**Maximum shift of a host atom and outward shift of the neighbours for a set of point defects in crystals that contain oxygen**

The following values of maximum shift of a host atom and outward shift of the neighbours were computed for 17 point defects in crystals that contain oxygen. All calculations were performed with SevenNet-l3i5+D3(BJ) in SevenNet 0.13.0.

| crystal | crystal structure | defect | max. shift of a host atom (Å) | mean outward shift of neighbours (Å) |
|---|---|---|---|---|
| KCaCO3F | P-6m2 | O vacancy, cell of 27 atoms | 0.206 | -0.206 |
| SiGeO4 | P-42_1m | O vacancy (next to 2 Ge and 1 Si), cell of 23 atoms | 0.650 | -0.195 |
| ZnBe2CdO4 | Pm | Zn-on-Cd antisite, cell of 32 atoms | 0.216 | -0.161 |
| Mg2ZrO4 | Imma | O vacancy (next to 2 Mg and 2 Zr), cell of 27 atoms | 0.293 | -0.055 |
| V2O5 | Pmmn | O vacancy (3-fold site), cell of 27 atoms | 2.756 | -0.055 |
| HfO2 | I4_1/amd | O vacancy, cell of 29 atoms | 0.077 | -0.018 |
| ZrHf2GeO8 | I-42m | O vacancy (3-fold site), cell of 23 atoms | 0.118 | -0.004 |
| K2TaNbO6 | P4/mmm | K vacancy, cell of 29 atoms | 0.091 | 0.024 |
| NaAs3H2O9 | P-1 | O vacancy (site 4 of 9), cell of 29 atoms | 0.317 | 0.033 |
| GeO2 | P4_2/mnm | O vacancy, cell of 47 atoms | 0.206 | 0.061 |
| AlGaO3 | R-3 | Ga vacancy, cell of 39 atoms | 0.146 | 0.110 |
| AlGaIn2O6 | Cm | In vacancy (6-fold site), cell of 29 atoms | 0.375 | 0.132 |
| Al2O3 | R-3 | Al vacancy (site 3 of 3), cell of 39 atoms | 0.148 | 0.134 |
| Ba2HfTiO6 | Pmm2 | O vacancy (site 2 of 5), cell of 39 atoms | 0.257 | 0.146 |
| InHO2 | Pmn2_1 | In vacancy, cell of 31 atoms | 0.429 | 0.159 |
| ZrHfTi2O8 | Cm | O vacancy (site 1 of 8), cell of 35 atoms | 0.253 | 0.221 |
| Mg3Zn2CdO6 | P3m1 | Zn vacancy (site 2 of 2), cell of 35 atoms | 0.474 | 0.374 |

The maximum shift of a host atom ranges from 0.077 Å for the O vacancy in HfO2 to 2.756 Å for the O vacancy in V2O5. No clear relation between the outward shift of the neighbours and the maximum shift of a host atom can be seen in this table.